### Calculated mean nearest-neighbour distance and Debye temperature in crystals of space group Pm-3m

Calculations with optB88-vdW in CP2K gave mean nearest-neighbour distance and Debye temperature for 12 crystals of space group Pm-3m. The table collects the results.

| crystal | mean nearest-neighbour distance (Å) | elastic Debye temperature (K) |
|---|---|---|
| Rb4I3Br | 3.622 | 123 |
| SnPb3Te4 | 3.298 | 180 |
| La4PTe3 | 3.205 | 223 |
| Cs3RbH4 | 3.134 | 167 |
| CdPb3Se4 | 3.087 | 198 |
| CsRb3H4 | 3.039 | 193 |
| Cd3PbSe4 | 2.952 | 223 |
| LaSc3As4 | 2.862 | 359 |
| Ti3AuC | 2.261 | 487 |
| BaB6 | 1.955 | 806 |
| SrB6 | 1.892 | 856 |
| LaB6 | 1.861 | 789 |

The mean nearest-neighbour distance and the Debye temperature tend to move in opposite directions in this table. One exception is La4PTe3. Its mean nearest-neighbour distance of 3.205 Å exceeds the 3.039 Å of CsRb3H4. Its Debye temperature, 223 K, is nevertheless higher than the 193 K of CsRb3H4. The Debye temperature ranges from 123 K for Rb4I3Br to 856 K for SrB6. The mean Debye temperature is 817 K for crystals that contain boron. There are 3 of them. The remaining crystals average 239 K.